The values below are calculated with MACE-MPA-0 in MACE and cover the volume per atom and maximum zone-centre phonon frequency without LO shift of 9 crystals of space group Cmmm. Unlike the other columns, the mean atomic mass comes directly from the formula rather than from the calculations.

| crystal | mean atomic mass (u) | volume per atom (Å³) | max. phonon at Γ, no LO shift (cm⁻¹) |
|---|---|---|---|
| Ba3Co | 118 | 48.6 | 109.71 |
| GaIn3P4 | 67 | 20.1 | 265.55 |
| Zr2InCoAu | 111 | 19.2 | 223.76 |
| TaNbAl6 | 54 | 15.3 | 375.93 |
| Ca4TiRuO8 | 31 | 12.8 | 832.36 |
| ScNbO4 | 34 | 12.3 | 745.22 |
| RhIr3O8 | 67 | 11.1 | 648.74 |
| Ta3AlC4 | 77 | 10.9 | 699.15 |
| PbC3O8 | 31 | 10.4 | 1167.80 |

The data show a broad trend in which the mean atomic mass is lower where the maximum zone-centre phonon frequency without LO shift is higher. Compared with TaNbAl6, Ta3AlC4 has a higher maximum zone-centre phonon frequency without LO shift (699.15 cm⁻¹ against 375.93 cm⁻¹) but a higher mean atomic mass (77 u against 54 u), contrary to the trend. The 4 crystals that contain oxygen have a mean maximum zone-centre phonon frequency without LO shift of 848.53 cm⁻¹, and the others one of 334.82 cm⁻¹.